### Band gaps across crystals of three elements

For 12 crystals of three elements, vdW-DF-cx calculations in SIESTA 5.4.2 yield the band gaps shown in the table. The crystal structures come from an earlier relaxation with HSE06. The mean atomic mass does not come from the calculations. It follows directly from the formula.

| crystal | mean atomic mass (u) | band gap (eV) |
|---|---|---|
| GaInP2 (P3m1) | 62 | 0.527 |
| ScBN2 (P3m1) | 21 | 2.113 |
| ZnSiP2 (I-42d) | 39 | 1.308 |
| Cd2SeS (I-42d) | 84 | 0.864 |
| CaPb2O5 (C2/c) | 67 | 0.481 |
| ZnSnP2 (I-42d) | 62 | 0.919 |
| CaSn2O5 (C2/c) | 45 | 1.669 |
| CaSi2O5 (C2/c) | 22 | 5.068 |
| AlBN2 (R3m) | 16 | 3.167 |
| BiFeO3 (R3c) | 63 | 0.882 |
| Ta3NbO10 (Cm) | 57 | 1.858 |
| Mg2Cd3Te5 (I-4m2) | 102 | 1.342 |

A larger band gap usually goes with a lower mean atomic mass in this set. One exception is Mg2Cd3Te5 compared with GaInP2. Its band gap is larger (1.342 eV against 0.527 eV), while its mean atomic mass is higher (102 u against 62 u). CaSi2O5 has the largest band gap in the table, at 5.068 eV, and CaPb2O5 the smallest, at 0.481 eV.